### Crystals of three elements: band gaps

Listed below are the band gaps of 11 crystals of three elements. The numbers come from calculations with HSE06 as the method and VASP as the code. Structural relaxation was not part of these runs. It had been done before, with LDA. The mean atomic mass is given for reference and is obtained from the formula alone.

\begin{tabular}{lrr}
\hline
crystal & mean atomic mass (u) & band gap (eV) \\
\hline
AlInO3 (R3c) & 37.96 & 4.28 \\
Li2HfO3 (C2/m) & 40.06 & 6.28 \\
GaCuO2 (P6\_3/mmc) & 41.32 & 2.68 \\
InAlN2 (P3m1) & 42.45 & 2.20 \\
Ga2PN (P-4m2) & 46.11 & 0.34 \\
LaScO3 (P3m1) & 46.37 & 5.25 \\
Ca2Pt3O8 (R-3m) & 61.03 & 2.91 \\
NaAgSe (P4/nmm) & 69.94 & 1.07 \\
Pd2As3P (P1) & 78.10 & 0.92 \\
GaSb7As8 (Pm) & 95.09 & 0.00 \\
GaTlSe2 (I4/mcm) & 108.01 & 0.70 \\
\hline
\end{tabular}

The largest band gap in this set belongs to Li2HfO3 (6.28 eV) and the smallest to GaSb7As8 (0.00 eV). Crystals with a higher mean atomic mass tend to have a smaller band gap. The tendency does not hold for LaScO3 compared with GaCuO2. With 46.37 u its mean atomic mass is higher than the 41.32 u of GaCuO2, while its band gap of 5.25 eV is larger than 2.68 eV. Averaged over the 5 crystals that contain oxygen, the band gap is 4.28 eV, and over the remaining ones it is 0.87 eV.